For this exercise I calculated the maximum atomic spin moment and degree of spin polarisation near the Fermi level of 12 crystals of three elements with rVV10, running the unnamed code, and collected the results in the table below. The mean atomic mass column is taken from the formula, not from the calculations.

\begin{tabular}{lrrr}
\hline
crystal & max. spin moment of an atom (μB) & degree of spin polarisation (\%) & mean atomic mass (u) \\
\hline
Co3BN3 (P4/mmm) & 1.252 & 4.2 & 32.80 \\
ZnFeO2 (P4mm) & 2.619 & 58.9 & 38.31 \\
VMoCl6 (P-31m) & 1.437 & 78.7 & 44.95 \\
NbFeS4 (P-6m2) & 1.608 & 22.9 & 46.17 \\
VSbS4 (P-6m2) & 0.868 & 10.2 & 50.16 \\
CrPtS4 (P2/m) & 2.353 & 41.7 & 62.55 \\
ScVBr6 (P-31m) & 1.740 & 100.0 & 71.92 \\
VMoBr6 (P-31m) & 1.670 & 72.6 & 78.29 \\
ZrMoSe4 (P2/m) & 0.467 & 0.8 & 83.84 \\
PtMoSe4 (P2/m) & 0.317 & 0.8 & 101.15 \\
VMoI6 (P-31m) & 1.798 & 67.6 & 113.54 \\
ReSbBr (P-6m2) & 0.822 & 20.6 & 129.29 \\
\hline
\end{tabular}

Crystals with a larger maximum atomic spin moment mostly have a higher degree of spin polarisation near the Fermi level as well. Not every pair fits. The degree of spin polarisation near the Fermi level of CrPtS4 is lower than that of VMoCl6 (41.7 % against 78.7 %), although the maximum atomic spin moment of CrPtS4 is larger (2.353 μB against 1.437 μB). I find a steady decrease in the degree of spin polarisation near the Fermi level along VMoCl6 78.7 %, VMoBr6 72.6 %, VMoI6 67.6 %, a series in which just one element moves down a group.